Here we collect the defect formation energy, maximum shift of a host atom and outward shift of the neighbours of 7 point defects in crystals that contain sodium. The values come from calculations with r2SCAN, run in VASP.

```
crystal	crystal structure	defect	defect formation energy (eV)	max. shift of a host atom (Å)	mean outward shift of neighbours (Å)
NaS	P6_3/mmc	S-on-Na antisite (site 2 of 2), cell of 32 atoms	5.30	0.39	0.09
Na3InO2	Pmmm	Na vacancy (12-fold site), cell of 23 atoms	1.74	0.10	0.10
NaSi2	P4_132	Na vacancy, cell of 23 atoms	1.98	0.12	-0.01
NaNO2	Imm2	N vacancy, cell of 31 atoms	1.45	0.92	-0.56
NaTi2O4	spinel	Ti vacancy, cell of 27 atoms	3.22	0.41	0.26
Na3BiSe4	I-43m	Bi vacancy, cell of 31 atoms	0.77	2.35	-0.82
NaPt2	cubic Laves	Pt vacancy, cell of 23 atoms	1.85	0.10	0.05
```

The defect formation energy tends to follow the outward shift of the neighbours. When the outward shift of the neighbours is larger, the defect formation energy is mostly higher. An exception is the Na vacancy in Na3InO2. Its outward shift of the neighbours of 0.10 Å is larger than the −0.01 Å of the Na vacancy in NaSi2. Its defect formation energy of 1.74 eV is lower than the 1.98 eV of the Na vacancy in NaSi2. The defect formation energy is highest for the S-on-Na antisite in NaS, at 5.30 eV. It is lowest for the Bi vacancy in Na3BiSe4, at 0.77 eV.